The table lists the mean nearest-neighbour distance and maximum zone-centre phonon frequency without LO shift of 9 crystals of space group P3m1 that contain lead, calculated with PBEsol in the unnamed plane-wave code.

```
crystal,mean nearest-neighbour distance (Å),"max. phonon at Γ, no LO shift (cm⁻¹)"
Pb3TeSeS,3.037,189
SiPbC2,2.001,796
Pb6Te2Se3S,3.068,195
Ge7Pb,2.495,267
SnPbC2,2.209,625
CdSnPbH2,2.010,1391
Si7PbC8,1.899,934
GePbC2,2.066,727
Cd2Pb2Te3Se,2.867,148
```

CdSnPbH2 has the highest maximum zone-centre phonon frequency without LO shift in the table, 1391 cm⁻¹, and Cd2Pb2Te3Se the lowest, 148 cm⁻¹. In most pairs of crystals, the one with the higher maximum zone-centre phonon frequency without LO shift has the smaller mean nearest-neighbour distance. Compare Pb6Te2Se3S with Cd2Pb2Te3Se: Pb6Te2Se3S has the higher maximum zone-centre phonon frequency without LO shift (195 cm⁻¹ versus 148 cm⁻¹) but the larger mean nearest-neighbour distance (3.068 Å versus 2.867 Å). Averaged over the 3 crystals that contain selenium, the maximum zone-centre phonon frequency without LO shift is 177 cm⁻¹. The remaining crystals average 790 cm⁻¹. Along SiPbC2 796 cm⁻¹, GePbC2 727 cm⁻¹, SnPbC2 625 cm⁻¹, one element descends its group and the maximum zone-centre phonon frequency without LO shift falls step by step.